The table lists formation energy, density and volume per atom for 9 crystals that contain bismuth. All values were calculated with r2SCAN in VASP.

| crystal | structure | formation energy (eV/atom) | density (g/cm³) | volume per atom (Å³) |
|---|---|---|---|---|
| LaIn2BiO6 | Pmn2_1 | -2.2008 | 8.019 | 13.947 |
| BiVO4 | Cmmm | -1.8029 | 7.015 | 12.780 |
| BiFeO3 | R3c | -1.4515 | 8.222 | 12.636 |
| CaCuBi | P6_3/mmc | -0.5785 | 6.951 | 24.894 |
| LiBi | P4/mmm | -0.4102 | 7.583 | 23.640 |
| SnBiSbTe4 | C2/m | -0.0550 | 6.975 | 32.645 |
| AlIn4BBi4P2 | C222 | 0.0741 | 6.489 | 29.749 |
| AgAuBi8 | C222 | 0.1115 | 10.861 | 30.220 |
| GaInBi2 | P4/mmm | 0.1667 | 9.104 | 27.473 |

The volume per atom of SnBiSbTe4 is 32.645 Å³, the largest here. The volume per atom of BiFeO3 is 12.636 Å³, the smallest here. A larger volume per atom mostly goes with a higher formation energy in this table. SnBiSbTe4 goes against this: its volume per atom is larger than that of GaInBi2 (32.645 Å³ against 27.473 Å³), yet its formation energy is lower (-0.0550 eV/atom against 0.1667 eV/atom). A further case runs against the trend. LaIn2BiO6 has a larger volume per atom than BiFeO3 (13.947 Å³ and 12.636 Å³). Even so, the formation energy of LaIn2BiO6 is lower than that of BiFeO3 (-2.2008 eV/atom and -1.4515 eV/atom).